### Calculated density of states near the Fermi level and work function of sheets that contain selenium

The table lists the density of states near the Fermi level and work function of 6 sheets that contain selenium, calculated with PBE in PySCF. Structure relaxation was done earlier, with PBE+D3(BJ).

```
crystal,form,DOS within 0.2 eV of the Fermi level (states/eV per atom),work function (eV)
TiSnSe2S2,2 layers,0.24,5.90
MoSnSe2S2,2 layers,0.34,5.70
TaSnSe2S2,2 layers,0.40,5.47
CuSe,2 layers,0.72,5.48
TiSe2,2 layers,0.28,5.40
MoTeSe,single layer,0.33,4.70
```

Knowing the work function of a crystal in this table says little about its density of states near the Fermi level.